Change in volume per atom and substitution energy of tantalum-doped crystals that contain sulfur

All values of change in volume per atom and substitution energy in this table come from PBEsol calculations performed with the unnamed plane-wave code on 6 tantalum-doped crystals that contain sulfur.

| crystal | crystal structure | defect | change in volume (%) | substitution energy (eV) |
|---|---|---|---|---|
| Cu2ZnSnS4 | I-4 | Ta-doped, cell of 32 atoms | -0.49 | -0.30 |
| NbCu3S4 | P-43m | Ta-doped, cell of 32 atoms | 0.18 | -0.03 |
| Nb3S4 | P6_3/m | Ta-doped, cell of 28 atoms | -0.04 | 0.29 |
| TiS2 | Fd-3m | Ta-doped, cell of 48 atoms | 0.03 | 0.53 |
| ZrHfTi2S8 | Pm | Ta-doped, cell of 24 atoms | 0.08 | 0.96 |
| ZnS | wurtzite | Ta-doped, cell of 36 atoms | 1.40 | 3.48 |

The lowest substitution energy is found for Ta-doped Cu2ZnSnS4 (-0.30 eV), the highest substitution energy for Ta-doped ZnS (3.48 eV). Crystals with a larger change in volume per atom tend to have a higher substitution energy as well. Compared with Ta-doped TiS2, Ta-doped NbCu3S4 has a larger change in volume per atom (0.18 % vs. 0.03 %) and still a lower substitution energy (-0.03 eV vs. 0.53 eV), contrary to the trend.

Only neutral defects are considered here, and the atoms involved are exchanged with the pure elements.